The table below lists the band gap and volume per atom of 17 crystals of space group Cmc2_1, all calculated with PBE in SIESTA.

\begin{tabular}{lrr}
\hline
crystal & band gap (eV) & volume per atom (Å³) \\
\hline
Hf2N2O & 3.306 & 20.202 \\
Na2SiO3 & 3.861 & 13.297 \\
Y3ScO6 & 3.831 & 13.763 \\
NaCuO2 & 0.830 & 12.491 \\
PdPt2S3 & 0.000 & 18.391 \\
BaNiF4 & 0.942 & 15.114 \\
TiTaO4 & 0.000 & 12.621 \\
Pt4Si3Ge & 0.000 & 15.913 \\
Ni4Si3Ge & 0.000 & 12.604 \\
AlIn2N3 & 0.493 & 14.225 \\
Zn2CdS3 & 1.825 & 22.391 \\
Li2GeO3 & 3.319 & 11.235 \\
Sc2NbO5 & 0.000 & 13.403 \\
LaTaN2F2 & 2.284 & 15.027 \\
TaBiO4 & 2.663 & 14.184 \\
MgCu2O3 & 0.000 & 11.973 \\
ScTaO4 & 3.436 & 13.001 \\
\hline
\end{tabular}

No clear relation between the band gap and the volume per atom is apparent in this table.